Density of states near the Fermi level and maximum atomic spin moment computed for a set of point defects in crystals that contain iron

Below are the calculated density of states near the Fermi level and maximum atomic spin moment of 12 point defects in crystals that contain iron. The calculations used r2SCAN as implemented in VASP. The geometries of the crystals come from an earlier relaxation with PBEsol.

| crystal | crystal structure | defect | DOS within 0.4 eV of the Fermi level (states/eV per atom) | max. spin moment of an atom (μB) |
|---|---|---|---|---|
| FeHO2 | Pnma | 12.5% N | 0.275 | 4.1 |
| LiFeP | P4/nmm | Fe-on-Li antisite, cell of 24 atoms | 0.475 | 3.1 |
| Fe3Ge | Cu3Au type | 25% Si | 0.505 | 2.6 |
| Fe3Sn | P6_3/mmc | Ni-doped, cell of 24 atoms | 0.523 | 2.7 |
| Fe2Ni | I4/mmm | 25% Co | 0.551 | 2.9 |
| FeNi3 | Cu3Au type | Be-doped, cell of 32 atoms | 0.608 | 3.1 |
| FeNiPt2 | P4/mmm | 25% Co | 0.624 | 3.4 |
| Fe2CoNi | P4/mmm | 25% Ga | 0.730 | 2.8 |
| ScFe2 | P6_3/mmc | 12.5% Mn | 0.741 | 2.2 |
| FePd3 | Cu3Au type | Ru-doped, cell of 32 atoms | 0.764 | 3.5 |
| FePd | NiAs type | Pd vacancy, cell of 35 atoms | 0.854 | 3.2 |
| Fe3Co5Pd2 | P3m1 | 11.1% Cu | 0.905 | 3.0 |

Sorting the crystals by density of states near the Fermi level does not bring any clear order into their maximum atomic spin moments. In maximum atomic spin moment, the table spans from ScFe2 with 12.5% Mn, at 2.2 μB, up to FeHO2 with 12.5% N, at 4.1 μB.